### Computed mean nearest-neighbour distance and formation energy for a set of crystals that contain boron

The following table holds the mean nearest-neighbour distance and formation energy of 10 crystals that contain boron. The values come from calculations in CP2K with PBE+D3.

\begin{tabular}{lrrr}
\hline
crystal & structure & mean nearest-neighbour distance (Å) & formation energy (eV/atom) \\
\hline
GaBSbAs & R3m & 2.2417 & 0.058 \\
Al3B2Sb4As & Imm2 & 2.4418 & 0.184 \\
Ba3Mg2ZnB3O9F3 & R3 & 1.7690 & -2.835 \\
AlBP2 & P1 & 2.0825 & -0.305 \\
AlB5N6 & Amm2 & 1.4759 & -1.060 \\
GaBPN & P3m1 & 1.7806 & -0.475 \\
AlBPN & P3m1 & 1.7709 & -0.834 \\
BaLiB3S6 & Cc & 1.9851 & -1.027 \\
LaB12 & Fm-3m & 1.8453 & -0.190 \\
AlBN2 & P-6m2 & 1.6529 & -0.498 \\
\hline
\end{tabular}

The mean nearest-neighbour distance is largest for Al3B2Sb4As, at 2.4418 Å, and smallest for AlB5N6, at 1.4759 Å. Across the table, the formation energy mostly increases with the mean nearest-neighbour distance. The tendency does not hold for BaLiB3S6 compared with GaBPN. Although the mean nearest-neighbour distance of BaLiB3S6 is larger, at 1.9851 Å against 1.7806 Å, its formation energy of -1.027 eV/atom is lower than the -0.475 eV/atom of GaBPN. The mean nearest-neighbour distance of Ba3Mg2ZnB3O9F3, 1.7690 Å, is close to that of GaBPN, 1.7806 Å. Their formation energies differ clearly: -2.835 eV/atom against -0.475 eV/atom.